Below are calculated values of the Debye temperature and shear modulus for 10 crystals that contain selenium. The method throughout was PET-OMat-S, run in UPET.

| crystal | structure | elastic Debye temperature (K) | shear modulus (GPa) |
|---|---|---|---|
| MgSe | zinc blende | 246.5 | 16 |
| MoSeO2 | P4/mmm | 490.9 | 72 |
| VCu3SeS3 | R3m | 293.0 | 25 |
| Zr2TeSe | Amm2 | 330.1 | 57 |
| InTlCu2Se4 | P222_1 | 200.3 | 19 |
| HfSe2 | Pca2_1 | 242.5 | 35 |
| Li2AlGaTeSe3 | P1 | 237.2 | 17 |
| BaHg2SnSe4 | I222 | 151.2 | 13 |
| Na6B2Se5S | P1 | 213.9 | 10 |
| Ag2HgSnSe2S2 | Amm2 | 177.0 | 15 |

Shear modulus runs from 10 GPa for Na6B2Se5S up to 72 GPa for MoSeO2. There is a general tendency in the table for a higher shear modulus to go with a higher Debye temperature, although it does not hold for every pair. It does not hold for InTlCu2Se4 against MgSe: shear modulus 19 GPa against 16 GPa, but Debye temperature 200.3 K against 246.5 K, so the Debye temperature of InTlCu2Se4 is lower.